## Table of calculated Debye temperature, electronic permittivity, shear modulus and Poisson's ratio: crystals that contain barium

Using the unnamed code with PBEsol, we calculated the Debye temperature, electronic permittivity, shear modulus and Poisson's ratio of 15 crystals that contain barium. The table summarizes the values.

```json
[
  {"crystal": "Ba2TaBiO6", "structure": "C2/m", "elastic Debye temperature (K)": 316.4, "electronic relative permittivity": 5.7, "shear modulus (GPa)": 45.25, "Poisson's ratio": 0.35},
  {"crystal": "Ba2ClF3", "structure": "R3m", "elastic Debye temperature (K)": 206.9, "electronic relative permittivity": 2.5, "shear modulus (GPa)": 13.60, "Poisson's ratio": 0.34},
  {"crystal": "Ba4Cl5F3", "structure": "Pm", "elastic Debye temperature (K)": 187.1, "electronic relative permittivity": 3.1, "shear modulus (GPa)": 11.59, "Poisson's ratio": 0.36},
  {"crystal": "BaNa2SiS4", "structure": "I-42m", "elastic Debye temperature (K)": 215.5, "electronic relative permittivity": 4.4, "shear modulus (GPa)": 10.07, "Poisson's ratio": 0.37},
  {"crystal": "Ba2SiGeN4", "structure": "I-4", "elastic Debye temperature (K)": 392.8, "electronic relative permittivity": 6.3, "shear modulus (GPa)": 50.55, "Poisson's ratio": 0.32},
  {"crystal": "Ba3ZrSn2O9", "structure": "P-3m1", "elastic Debye temperature (K)": 508.0, "electronic relative permittivity": 4.7, "shear modulus (GPa)": 95.55, "Poisson's ratio": 0.25},
  {"crystal": "Ba2SrO3", "structure": "Cmcm", "elastic Debye temperature (K)": 296.1, "electronic relative permittivity": 4.5, "shear modulus (GPa)": 33.77, "Poisson's ratio": 0.31},
  {"crystal": "Ba4I2BrClF4", "structure": "I4mm", "elastic Debye temperature (K)": 190.9, "electronic relative permittivity": 3.5, "shear modulus (GPa)": 15.30, "Poisson's ratio": 0.28},
  {"crystal": "Ba2LaTaO6", "structure": "C2/m", "elastic Debye temperature (K)": 329.6, "electronic relative permittivity": 4.7, "shear modulus (GPa)": 44.28, "Poisson's ratio": 0.35},
  {"crystal": "Ba2MgS3", "structure": "P-3m1", "elastic Debye temperature (K)": 261.3, "electronic relative permittivity": 5.6, "shear modulus (GPa)": 22.59, "Poisson's ratio": 0.31},
  {"crystal": "Ba2CuO2F", "structure": "R-3m", "elastic Debye temperature (K)": 197.1, "electronic relative permittivity": 3.7, "shear modulus (GPa)": 13.43, "Poisson's ratio": 0.38},
  {"crystal": "Ba2ZrPbO6", "structure": "Fm-3m", "elastic Debye temperature (K)": 438.2, "electronic relative permittivity": 5.2, "shear modulus (GPa)": 78.78, "Poisson's ratio": 0.27},
  {"crystal": "BaSrCu2S2F2", "structure": "P4mm", "elastic Debye temperature (K)": 324.6, "electronic relative permittivity": 5.7, "shear modulus (GPa)": 34.84, "Poisson's ratio": 0.29},
  {"crystal": "BaSrPbF6", "structure": "P3m1", "elastic Debye temperature (K)": 276.9, "electronic relative permittivity": 2.7, "shear modulus (GPa)": 26.75, "Poisson's ratio": 0.33},
  {"crystal": "Ba2SrTi3O9", "structure": "P-3m1", "elastic Debye temperature (K)": 636.6, "electronic relative permittivity": 6.6, "shear modulus (GPa)": 116.05, "Poisson's ratio": 0.24}
]
```

The shear modulus and the Debye temperature mostly move in the same direction. A crystal with a higher shear modulus usually also has a higher Debye temperature. Compare Ba4I2BrClF4 and BaNa2SiS4: the shear modulus is higher for Ba4I2BrClF4 (15.30 GPa as opposed to 10.07 GPa), yet the Debye temperature of Ba4I2BrClF4 is lower, at 190.9 K against 215.5 K.